Here I collect 9 films that contain tellurium together with their mean nearest-neighbour distance, work function and band gap. All values come from my own PBE calculations in VASP.

```
crystal,crystal structure,film,mean nearest-neighbour distance (Å),work function (eV),band gap (eV)
TaTe4(110),P4/mcc,9.4 Å,2.8638,4.064,0.00
PtBiTe(001),P2_13,10.2 Å,2.7336,4.261,0.00
Sn2TeSe(11-20),R-3m,6.6 Å,2.9760,4.332,0.00
LaSbTe(100),P4/nmm,11.1 Å,3.1470,4.359,0.00
BiSbTe3(100),Immm,6.8 Å,3.0303,4.514,0.00
IrTe2(11-20),CdI2 type,9.8 Å,2.6039,4.835,0.00
NiTe2(10-10),CdI2 type,6.7 Å,2.5250,4.936,0.00
Zn2TeO(110),–,"9 Å, O at the surface",2.1841,5.266,0.00
Al4P2TeS2(11-20),–,"8 Å, Te at the surface",2.4176,5.370,0.00
```

I find the largest mean nearest-neighbour distance for LaSbTe(100), at 3.1470 Å, and the smallest for Zn2TeO(110), at 2.1841 Å. On the whole, crystals with a larger mean nearest-neighbour distance have a smaller work function, though the rule is not strict. Compare LaSbTe(100) and TaTe4(110). The mean nearest-neighbour distance is 3.1470 Å for LaSbTe(100) and 2.8638 Å for TaTe4(110), the work function 4.359 eV and 4.064 eV. Here the crystal with the larger mean nearest-neighbour distance has the larger work function, contrary to the trend.